**A table of band gaps for crystals that contain scandium**

We calculated the band gaps of 10 crystals that contain scandium with revPBE, using SIESTA, and collected the results in this table. The crystal structures were relaxed beforehand, with r2SCAN. Do not count the mean atomic mass among the results. You can work it out from the formula.

\begin{tabular}{lrr}
\hline
crystal & band gap (eV) & mean atomic mass (u) \\
\hline
Lu3Sc5Te (P-62m) & 0.00 & 97 \\
ScNbPb2O6 (P4/mmm) & 1.45 & 65 \\
ScAuGe (P6\_3mc) & 0.00 & 105 \\
KScSn2O6 (Amm2) & 1.23 & 42 \\
Lu3Sc5Se (P-62m) & 0.00 & 92 \\
Sc2TaNbO8 (Immm) & 2.18 & 41 \\
Sc5AlInN7 (Cm) & 0.79 & 33 \\
KScTi2O6 (Amm2) & 2.42 & 28 \\
ScGaAu (P6\_3mc) & 0.00 & 104 \\
ScAlAu (P6\_3mc) & 0.00 & 90 \\
\hline
\end{tabular}

The mean atomic mass and the band gap tend to move in opposite directions in this table. A crystal with a higher mean atomic mass will most often have a smaller band gap. A few may break the pattern. Here is a case that breaks the rule. ScNbPb2O6 has a mean atomic mass of 65 u, Sc5AlInN7 one of 33 u. So the mean atomic mass is higher for ScNbPb2O6. Its band gap is 1.45 eV, though, and that is larger than 0.79 eV for Sc5AlInN7.

Keep in mind that revPBE tends to give band gaps smaller than measured values.